Values of density of states near the Fermi level, distance to the site's neighbours, substitution energy and change in volume per atom across point defects in crystals that contain niobium

This table holds the density of states near the Fermi level, distance to the site's neighbours, substitution energy and change in volume per atom for 10 point defects in crystals that contain niobium. None of it is measured: the numbers were computed with PBE, using the unnamed code.

```
crystal    crystal structure                      defect  DOS within 0.4 eV of the Fermi level (states/eV per atom)  mean distance to neighbours (Å)  substitution energy (eV)  change in volume (%)
Ta2Nb3N5               P-6m2  Mo-doped, cell of 40 atoms                                                       0.09                             2.22                       1.3                 -0.39
TiTaNbSi6                 P2  In-doped, cell of 36 atoms                                                       0.29                             2.79                       1.9                  1.88
Hf2Nb3WN6               P3m1  Zr-doped, cell of 48 atoms                                                       0.30                             2.26                      -4.4                  0.57
Ti2NbAlC2               P3m1  Mo-doped, cell of 48 atoms                                                       0.33                             2.23                       0.9                 -0.44
NbMo2CN2                P3m1   F-doped, cell of 24 atoms                                                       0.43                             2.33                       0.6                  1.64
Nb5C2N3                   Cm  Ta-doped, cell of 30 atoms                                                       0.45                             2.24                      -0.1                 -0.01
Nb2CN                   Imm2   S-doped, cell of 32 atoms                                                       0.48                             2.39                       0.9                  2.66
TiNbGe4                 Amm2  Sc-doped, cell of 30 atoms                                                       0.49                             2.84                      -0.7                  1.07
NbReSi                 P-62m  Sb-doped, cell of 27 atoms                                                       0.51                             2.69                       2.8                  3.47
Ti5Nb                 P6/mmm  Hf-doped, cell of 36 atoms                                                       1.32                             3.04                       0.1                  0.92
```

Of all the entries, Hf-doped Ti5Nb has the largest distance to the site's neighbours, at 3.04 Å, and Mo-doped Ta2Nb3N5 has the smallest, at 2.22 Å. The density of states near the Fermi level and the distance to the site's neighbours mostly rise together here, with a few crystals out of step. An exception to watch for is Ta-doped Nb5C2N3. Its density of states near the Fermi level of 0.45 states/eV per atom is above the 0.29 states/eV per atom of In-doped TiTaNbSi6, and still its distance to the site's neighbours (2.24 Å) is smaller than that of In-doped TiTaNbSi6 (2.79 Å). Averaged over the 5 crystals that contain nitrogen, the distance to the site's neighbours is 2.29 Å, compared with 2.72 Å for the remaining ones.